We ran PBEsol calculations in SIESTA on 8 crystals that contain zirconium, and what you see in the table are the resulting density of states near the Fermi level and formation energy.

```
crystal    structure  DOS within 0.2 eV of the Fermi level (states/eV per atom)  formation energy (eV/atom)
ZrVN2           Imm2                                                        0.6                      -1.567
ZrTa3Si4          Pm                                                        0.5                      -0.611
Zr2CuPt       P4/mmm                                                        0.9                      -0.547
ZrHf       CsCl type                                                        1.7                       0.123
Zr2Mo2C3N       R-3m                                                        0.4                      -0.611
Zr2HfN3       I4/mmm                                                        0.3                      -2.170
ZrHfH4          C2/m                                                        0.2                      -0.719
ZrV2C           Cmcm                                                        0.7                      -0.381
```

So density of states near the Fermi level and formation energy tend to rise together, and a higher density of states near the Fermi level generally means a higher formation energy. Against the trend, ZrVN2 has a higher density of states near the Fermi level than Zr2Mo2C3N, 0.6 states/eV per atom against 0.4 states/eV per atom, and a formation energy that is lower, -1.567 eV/atom against -0.611 eV/atom. The density of states near the Fermi level spans from 0.2 states/eV per atom for ZrHfH4 up to 1.7 states/eV per atom for ZrHf.